The table lists the minimum direct gaps of 12 crystals of space group P3m1, as calculated with SCAN in GPAW. The structures entering these calculations were taken from an earlier relaxation with r2SCAN. The mean atomic mass follows from the chemical formula alone and is not a result of the calculations.

| crystal | minimum direct gap (eV) | mean atomic mass (u) |
|---|---|---|
| Cd2HgSe3 | 0.18 | 110 |
| Cd2HgS3 | 0.67 | 87 |
| Si5Sn | 0.71 | 43 |
| HfSi2C3 | 0.84 | 45 |
| TiSi2C3 | 0.88 | 23 |
| YGaN2 | 1.39 | 47 |
| InSiCN | 1.85 | 42 |
| ScGa2BN4 | 2.94 | 31 |
| GaSiCN | 3.35 | 31 |
| AlSiCN | 4.83 | 20 |
| HfSi3O8 | 5.03 | 33 |
| Si3CO8 | 5.82 | 19 |

Of all crystals listed, Si3CO8 has the largest minimum direct gap (5.82 eV), while Cd2HgSe3 has the smallest (0.18 eV). On the whole, a higher mean atomic mass goes together with a smaller minimum direct gap in this table. An exception is found in HfSi3O8 and TiSi2C3: although the mean atomic mass of HfSi3O8 is higher (33 u against 23 u), its minimum direct gap is larger than that of TiSi2C3 (5.03 eV against 0.88 eV). For AlSiCN 4.83 eV, GaSiCN 3.35 eV, InSiCN 1.85 eV, where one element is replaced by the next one down its group, the minimum direct gap decreases at each step. These calculations say nothing about whether each crystal can be made. Some of them exist only on paper.